Below are the mean nearest-neighbour distance and transverse speed of sound for 16 crystals that contain carbon. I obtained every value from PET-OMAD-S calculations run in UPET.

| crystal | structure | mean nearest-neighbour distance (Å) | transverse speed of sound (km/s) |
|---|---|---|---|
| Ge2SnPb2C | I-4m2 | 2.5064 | 1.684 |
| GePb4C3 | Amm2 | 2.3494 | 1.816 |
| CsKPtC2 | P2/c | 2.1307 | 1.875 |
| W2C | CdI2 type | 2.1156 | 2.594 |
| TaC | WC type | 2.2564 | 3.015 |
| TaVMoC2 | R3m | 2.1004 | 3.244 |
| Ta5NbC6 | C2/m | 2.2099 | 3.371 |
| VGaC2 | Cm | 1.9018 | 3.390 |
| WMoSi2C4 | P3m1 | 1.9282 | 3.525 |
| Y2C3N6 | C2/m | 1.4262 | 3.538 |
| Ti3InC | Pm-3m | 2.2735 | 3.610 |
| SiGe2C | P-4m2 | 2.1387 | 3.723 |
| MoSiC2 | P6_3mc | 1.9196 | 3.754 |
| ZrHfC2 | P4/mmm | 2.3197 | 3.884 |
| ZrMoC2 | P-6m2 | 2.2041 | 4.384 |
| Zr2TiC3 | I4/mmm | 2.2095 | 4.958 |

The values of transverse speed of sound do not follow the mean nearest-neighbour distance in any obvious way. Of the crystals in the table, Ge2SnPb2C has the largest mean nearest-neighbour distance (2.5064 Å) and Y2C3N6 the smallest mean nearest-neighbour distance (1.4262 Å).